Change in volume per atom and substitution energy of point defects in crystals that contain sulfur

What follows is a table of 16 point defects in crystals that contain sulfur. The change in volume per atom and substitution energy given for each were calculated in MACE 0.3.16 with MACE-MPA-0.

```
crystal      crystal structure                                                              defect  change in volume (%)  substitution energy (eV)
ZrSiS                   P4/nmm                                           O-doped, cell of 24 atoms                -2.029                    -0.774
Cd3HgSeS3                  R3m                                          Al-doped, cell of 32 atoms                -1.436                    -1.554
Zn3Cd3Se2S4               P3m1                                          Al-doped, cell of 36 atoms                -0.876                    -0.537
Cd2TeS                    P3m1  Mn-doped, +3% biaxial strain in the (0001) plane, cell of 36 atoms                -0.416                     0.416
Sn2TeS3                   R-3m                                          Cl-doped, cell of 24 atoms                 0.210                    -1.146
Ti4BS2N                  P-3m1                                           C-doped, cell of 32 atoms                 0.221                     1.339
Zr2CS                 P6_3/mmc                                           B-doped, cell of 32 atoms                 0.669                     0.343
CuAsS                     Pnma                                          Sn-doped, cell of 48 atoms                 0.751                    -0.160
Zr2S                 CdI2 type                                          Se-doped, cell of 27 atoms                 0.958                     0.847
BaTiS4                    C2/c                                          Zr-doped, cell of 48 atoms                 1.270                    -0.531
In2Ag2Se3S                  C2                                          Sb-doped, cell of 32 atoms                 1.815                     1.116
ZnCd5Se3S3                P3m1                                          Sb-doped, cell of 36 atoms                 1.859                     1.722
HgS                     P3_221                                          Sb-doped, cell of 24 atoms                 2.035                     0.819
Cd3Hg2Se2S3                R3m                                           I-doped, cell of 40 atoms                 2.291                     0.411
Al2CdS4                 spinel                                          Bi-doped, cell of 28 atoms                 2.857                     2.125
RbYSO                     Pmm2                                          Te-doped, cell of 32 atoms                 3.037                     1.206
```

As a broad tendency, the crystals with the higher substitution energy are also those with the larger change in volume per atom, but the tendency admits exceptions. The tendency does not hold for C-doped Ti4BS2N and I-doped Cd3Hg2Se2S3. Here the crystal with the higher substitution energy, C-doped Ti4BS2N (1.339 eV against 0.411 eV), has the smaller change in volume per atom: 0.221 % against 2.291 %. Compare Al-doped Zn3Cd3Se2S4 and Zr-doped BaTiS4, whose substitution energy values, -0.537 eV and -0.531 eV, nearly coincide. The change in volume per atom is -0.876 % for Al-doped Zn3Cd3Se2S4 and 1.270 % for Zr-doped BaTiS4, a clear difference.

The defects are neutral, and their energies are for atoms exchanged with the pure elements.